Below are 7 crystals of space group P4_2/mnm. The lattice parameter a, shear modulus, minimum optical phonon frequency and bulk modulus shown for them are rigid-ion Morse results from LAMMPS.

| crystal | a (Å) | shear modulus (GPa) | min. optical phonon at Γ (cm⁻¹) | bulk modulus (GPa) |
|---|---|---|---|---|
| ZnO | 5.4603 | 29.06 | 58.29 | 137.63 |
| ZrO2 | 4.8626 | 115.40 | 145.42 | 263.99 |
| SnO2 | 4.7603 | 116.69 | 171.35 | 213.67 |
| Ti2Sn3O10 | 4.6856 | 122.67 | 91.20 | 218.99 |
| TiO2 | 4.5718 | 131.66 | 224.91 | 226.95 |
| SiO2 | 4.2744 | 144.49 | 265.13 | 297.26 |
| GeO2 | 4.4263 | 164.20 | 217.80 | 281.40 |

Put the bulk modulus next to the lattice parameter a. Where the bulk modulus is higher, the lattice parameter a is mostly smaller. Not every pair follows this. For ZrO2, the bulk modulus is 263.99 GPa, above the 218.99 GPa of Ti2Sn3O10. But the lattice parameter a of ZrO2 is 4.8626 Å, which is larger than the 4.6856 Å of Ti2Sn3O10.